VASP calculations at the SCAN level were carried out for 11 crystals with the spinel structure, and the resulting mean nearest-neighbour distance and minimum direct gap are tabulated below. No calculation is required for the mean atomic mass, which is determined by the formula.

| crystal | mean nearest-neighbour distance (Å) | mean atomic mass (u) | minimum direct gap (eV) |
|---|---|---|---|
| Al2CdTe4 | 2.8029 | 96.68 | 1.2 |
| Y2CdS4 | 2.6117 | 59.78 | 1.5 |
| Al2CdSe4 | 2.5755 | 68.89 | 2.0 |
| In2CdS4 | 2.5664 | 67.18 | 1.8 |
| Sc2CdS4 | 2.5397 | 47.22 | 1.3 |
| Ga2CdS4 | 2.4712 | 54.30 | 2.1 |
| Al2CdS4 | 2.4370 | 42.09 | 3.0 |
| MgIn2O4 | 2.0691 | 45.42 | 2.5 |
| MgSc2O4 | 2.0484 | 25.46 | 4.4 |
| MgGa2O4 | 1.9725 | 32.54 | 4.0 |
| MgAl2O4 | 1.9163 | 20.32 | 6.2 |

Among the crystals listed, Al2CdTe4 has the largest mean nearest-neighbour distance, at 2.8029 Å, and MgAl2O4 the smallest, at 1.9163 Å. The mean atomic mass is mostly higher where the mean nearest-neighbour distance is larger. Against this trend, the mean atomic mass of Y2CdS4 (59.78 u) is lower than that of Al2CdSe4 (68.89 u), even though the mean nearest-neighbour distance of Y2CdS4 (2.6117 Å) is larger than that of Al2CdSe4 (2.5755 Å). A steady rise of the mean nearest-neighbour distance is observed down the group in the series Al2CdS4 2.4370 Å, Al2CdSe4 2.5755 Å, Al2CdTe4 2.8029 Å, in which only one element is changed.